## Calculated gap between filled and empty levels and maximum shift of a host atom for point defects in crystals that contain scandium

Here we look at 9 point defects in crystals that contain scandium. Their gap between filled and empty levels and maximum shift of a host atom were calculated with r2SCAN+rVV10 in the unnamed code and are given in the table.

| crystal | crystal structure | defect | gap between filled and empty levels (eV) | max. shift of a host atom (Å) |
|---|---|---|---|---|
| Y3Sc4InN8 | Pmmm | Y-on-Sc antisite, cell of 32 atoms | 0.64 | 0.083 |
| ScNiSb | half-Heusler | Sb vacancy, cell of 47 atoms | 0.00 | 0.124 |
| ScZn3GaO6 | R3m | O vacancy (site 1 of 6), cell of 32 atoms | 2.36 | 0.134 |
| ScAlN2 | P4/mmm | N vacancy (next to 4 Al and 2 Sc), cell of 63 atoms | 0.00 | 0.141 |
| Y2ScAlO6 | R3 | Sc-on-Y antisite (site 2 of 2), cell of 40 atoms | 4.95 | 0.163 |
| ScAl3Ga2N6 | Cm | N vacancy (site 3 of 6), cell of 35 atoms | 0.29 | 0.171 |
| ScAl3O6 | R3 | Al vacancy (site 3 of 3), cell of 39 atoms | 0.12 | 0.249 |
| ScInO3 | R32 | In vacancy, cell of 39 atoms | 0.42 | 0.253 |
| ScZn3AlO6 | R3m | O vacancy (site 6 of 6), cell of 32 atoms | 1.37 | 0.417 |

The maximum shift of a host atom does not follow the gap between filled and empty levels in any obvious direction for this set. Of the crystals in the table, the O vacancy in ScZn3AlO6 has the largest maximum shift of a host atom, at 0.417 Å, and the Y-on-Sc antisite in Y3Sc4InN8 has the smallest maximum shift of a host atom, at 0.083 Å.